# Calculated density of states near the Fermi level and net spin moment per atom of crystals of four elements

For this exercise I calculated the density of states near the Fermi level and net spin moment per atom of 16 crystals of four elements with LDA, running the unnamed code, and collected the results in the table below. The mean atomic mass column is taken from the formula, not from the calculations.

| crystal | structure | DOS within 0.2 eV of the Fermi level (states/eV per atom) | net moment per atom (μB) | mean atomic mass (u) |
|---|---|---|---|---|
| Re2TeSe2S | P3m1 | 0.79 | 0.00 | 115 |
| MnFe3NiPt | P3m1 | 1.21 | 1.56 | 79 |
| SrMnNiAs2 | I-4m2 | 0.57 | 0.00 | 70 |
| MnTlCuN2 | P-4m2 | 0.63 | 0.37 | 70 |
| CaCoNiGe2 | I-4m2 | 0.79 | 0.00 | 61 |
| Sr2HfRuO6 | P4/mmm | 0.43 | 0.00 | 55 |
| La2CoRuO6 | Fm-3m | 0.54 | 0.36 | 53 |
| BaSrRu2O6 | Imm2 | 0.76 | 0.23 | 52 |
| GaFe2BiO6 | R3 | 0.48 | 0.60 | 49 |
| Sr2ZrRuO6 | P4/mmm | 0.43 | 0.00 | 46 |
| V3Co2NiSi3 | P3m1 | 0.52 | 0.00 | 46 |
| AlFe2BiO6 | R3 | 0.48 | 0.60 | 44 |
| TiAl2BiO6 | P4/mmm | 0.34 | 0.10 | 41 |
| ErV2CoH6 | Amm2 | 1.41 | 0.24 | 33 |
| YV2CoH6 | Amm2 | 0.50 | 0.08 | 26 |
| Li2FeNiO4 | I-4m2 | 0.69 | 0.35 | 24 |

The 4 crystals that contain iron have a mean net spin moment per atom of 0.78 μB. For the others the mean is 0.12 μB. In this table, density of states near the Fermi level and net spin moment per atom are not related in any clear way.